Project table of point defects in crystals that contain selenium with distance to the site's neighbours and change in volume per atom

This table holds the distance to the site's neighbours and change in volume per atom for 8 point defects in crystals that contain selenium. None of it is measured: the numbers were computed with PBE, using GPAW.

```
crystal,crystal structure,defect,mean distance to neighbours (Å),change in volume (%)
Zn2TeSe,P3m1,"P-doped, cell of 36 atoms",2.345,-0.87
BaCu2Se2,I4/mmm,"Br-doped, cell of 25 atoms",3.378,4.35
SnPbSeS,Pmm2,"Sb-doped, cell of 32 atoms",3.095,1.15
Al2Ga2Se3S3,P1,16.7% Cl,2.721,4.65
InCuSe2,I-42d,12.5% Pb,2.925,4.99
ZnHg2Te2Se,I-4m2,25% P,2.436,-6.31
Zn5HgTe4Se2,P3m1,8.33% Sb,2.612,-0.65
Na2Ga2Se3,C2/m,"Br-doped, cell of 28 atoms",2.796,2.37
```

Of all the entries, Br-doped BaCu2Se2 has the largest distance to the site's neighbours, at 3.378 Å, and P-doped Zn2TeSe has the smallest, at 2.345 Å. Where the distance to the site's neighbours is larger, the change in volume per atom is usually larger too.

For Sb-doped SnPbSeS and Al2Ga2Se3S3 with 16.7% Cl the rule breaks down. The distance to the site's neighbours is 3.095 Å for Sb-doped SnPbSeS and 2.721 Å for Al2Ga2Se3S3 with 16.7% Cl, while the change in volume per atom is 1.15 % for Sb-doped SnPbSeS and 4.65 % for Al2Ga2Se3S3 with 16.7% Cl, so the change in volume per atom of Sb-doped SnPbSeS is smaller. Split the table in two: the 3 crystals that contain tellurium average 2.464 Å in distance to the site's neighbours, and the rest average 2.983 Å.